## Ionisation energy, electron affinity and minimum direct gap of films that contain antimony

The table lists the ionisation energy, electron affinity and minimum direct gap of 15 films that contain antimony, calculated with HSE06 in VASP. The structures used here are those relaxed with r2SCAN.

| crystal | crystal structure | film | ionisation energy (eV) | electron affinity (eV) | minimum direct gap (eV) |
|---|---|---|---|---|---|
| CaSb2O6(11-20) | P-31m | 8.0 Å | 8.313 | 4.883 | 3.430 |
| LiSbO3(11-20) | R-3 | 7.8 Å | 8.533 | 4.735 | 3.811 |
| Al2InSbAs2(100) | Imm2 | 6.3 Å | 5.355 | 4.630 | 1.063 |
| BeSnSb2(110) | I-42d | 10.7 Å | 4.886 | 4.431 | 0.692 |
| Ga2InSb3(100) | I-4m2 | 6.6 Å | 4.918 | 4.318 | 0.877 |
| GaIn3Sb2As2(010) | Cm | 6.6 Å | 5.144 | 4.305 | 1.107 |
| In5Sb3As2(11-20) | R3m | 6.7 Å | 5.097 | 4.236 | 1.122 |
| In2SbAs(110) | I-42d | 13.4 Å | 5.034 | 3.946 | 1.088 |
| In3SbP2(010) | Imm2 | 12.9 Å | 4.958 | 3.839 | 1.119 |
| In5Sb2As3(100) | I-4m2 | 8.9 Å | 4.993 | 3.769 | 1.224 |
| InCdSbS(11-20) | R3m | 6.6 Å | 5.492 | 3.732 | 1.805 |
| GaInSb2(11-20) | R3m | 9.1 Å | 4.932 | 3.684 | 1.467 |
| Al2SbAs(11-20) | P3m1 | 12.5 Å | 5.309 | 3.676 | 1.803 |
| ScNiSb(110) | half-Heusler | 10.7 Å | 3.966 | 3.652 | 0.441 |
| CaMg2Sb2(10-11) | P-3m1 | 7.1 Å | 5.252 | 3.505 | 1.746 |

A higher ionisation energy generally goes with a larger minimum direct gap. Compare Al2InSbAs2(100) with GaInSb2(11-20): the ionisation energy is 5.355 eV and 4.932 eV, so Al2InSbAs2(100) has the higher ionisation energy. The minimum direct gap of Al2InSbAs2(100) (1.063 eV) is nevertheless smaller than that of GaInSb2(11-20) (1.467 eV).